Table of mean nearest-neighbour distance and surface energy for films that contain lanthanum

For 10 films that contain lanthanum, the mean nearest-neighbour distance and surface energy were calculated with r2SCAN, using VASP 6.6.1, and are given below.

```
crystal        crystal structure    film  mean nearest-neighbour distance (Å)  surface energy (J/m²)
CaLaAlO4(100)               I4mm   9.3 Å                               2.0202                  1.463
LaLuO3(010)               P2_1/m   5.6 Å                               2.1849                  1.345
LaNi2Ge2(100)             I4/mmm   8.3 Å                               2.4527                  1.334
La2InNi2(100)             P4/mbm   7.5 Å                               2.5913                  1.109
LaScGe(100)               I4/mmm   4.3 Å                               2.8369                  1.044
La2Sb(100)                I4/mmm   9.1 Å                               3.2569                  0.837
LaAu2(10-11)              P6/mmm  10.8 Å                               2.8769                  0.797
LaAu(010)                   Cmcm  11.4 Å                               3.1341                  0.782
LaTe(110)              rock salt   6.8 Å                               3.1612                  0.739
LaCl3(0001)               P6_3/m   8.7 Å                               2.8107                  0.377
```

In most cases, a larger mean nearest-neighbour distance went with a lower surface energy. La2Sb(100) and LaCl3(0001) went against this. With a mean nearest-neighbour distance of 3.2569 Å, La2Sb(100) exceeded LaCl3(0001), at 2.8107 Å, yet the surface energy of La2Sb(100) was 0.837 J/m² and thus higher than the 0.377 J/m² of LaCl3(0001). The mean nearest-neighbour distance of LaScGe(100), 2.8369 Å, was close to that of LaCl3(0001), 2.8107 Å. Their surface energies differed clearly, however: 1.044 J/m² against 0.377 J/m².